Crystals of space group Fd-3m: lattice parameter a and band gap

Listed below are 7 crystals of space group Fd-3m together with their lattice parameter a and band gap. All values were obtained from AM05 calculations performed in SIESTA 5.4.2.

```
crystal	a (Å)	band gap (eV)
LiGa	6.19	0.00
LiAl	6.33	0.00
LiCd	6.61	0.00
LiTl	7.07	0.00
Si3N4	7.76	3.22
GeO2	8.02	2.12
AlH3	9.14	2.69
```

Crystals with a larger lattice parameter a tend to have a larger band gap as well, although the relation is not strict. One case that departs from this is GeO2, whose lattice parameter a of 8.02 Å exceeds the 7.76 Å of Si3N4, while its band gap of 2.12 eV is smaller than the 3.22 eV of Si3N4.

Of the crystals listed, AlH3 has the largest lattice parameter a (9.14 Å) and LiGa the smallest (6.19 Å). Separating the 4 crystals that contain lithium from the others gives mean values of the lattice parameter a of 6.55 Å and 8.31 Å, respectively.